Reading a table of density, band gap and lattice parameter a for crystals of space group R3 that contain oxygen

We calculated the density, band gap and lattice parameter a of 6 crystals of space group R3 that contain oxygen with AM05, running the calculations in VASP. The table gathers the results. One column needs no calculation at all: the mean atomic mass comes straight from the formula.

| crystal | mean atomic mass (u) | density (g/cm³) | band gap (eV) | a (Å) |
|---|---|---|---|---|
| Li7TaO6 | 23.3 | 4.2 | 4.45 | 5.5581 |
| NaLiNb2O6 | 31.2 | 4.5 | 3.16 | 5.3545 |
| Sc2AlInO6 | 32.8 | 4.9 | 3.83 | 5.2386 |
| Li2HfMoO6 | 38.4 | 5.7 | 3.19 | 5.2298 |
| Li2VBiO6 | 37.0 | 5.5 | 1.24 | 5.2222 |
| HfZn2GeO6 | 47.8 | 7.4 | 2.82 | 5.1677 |

For lattice parameter a, the table runs from 5.1677 Å for HfZn2GeO6 up to 5.5581 Å for Li7TaO6. As a rough rule, crystals with a higher density tend to have a smaller lattice parameter a. Li2HfMoO6 and Li2VBiO6 run against this tendency. Li2HfMoO6 has the higher density of the two (5.7 g/cm³ and 5.5 g/cm³), while its lattice parameter a is larger (5.2298 Å and 5.2222 Å).